### Calculated volume per atom and maximum atomic spin moment of crystals of space group P2_1/m

Calculations with PBE+U in VASP give the volume per atom and maximum atomic spin moment of the 14 crystals of space group P2_1/m collected in the table.

| crystal | volume per atom (Å³) | max. spin moment of an atom (μB) |
|---|---|---|
| ScVNi2O6 | 10.4 | 1.78 |
| LiV3CuO7 | 11.2 | 1.51 |
| VNiP2O8 | 11.7 | 1.82 |
| V2FeAuO8 | 12.2 | 4.26 |
| TlNiO2F2 | 12.3 | 1.41 |
| FeSnP2O8 | 12.8 | 3.76 |
| MnWP2O8 | 12.9 | 4.64 |
| KMnBeF6 | 13.2 | 3.85 |
| NbMnPb2O6 | 13.5 | 3.89 |
| SrV3O8 | 13.7 | 1.01 |
| NbMnF7 | 13.9 | 4.69 |
| V2NiPb2O8 | 15.5 | 1.76 |
| EuAl4Ni | 18.2 | 6.67 |
| Cs2NaVO4 | 20.5 | 0.00 |

Looking down the column for volume per atom, we find the largest value for Cs2NaVO4 (20.5 Å³) and the smallest for ScVNi2O6 (10.4 Å³). The volume per atom and the maximum atomic spin moment of these crystals do not appear to be related in any clear way.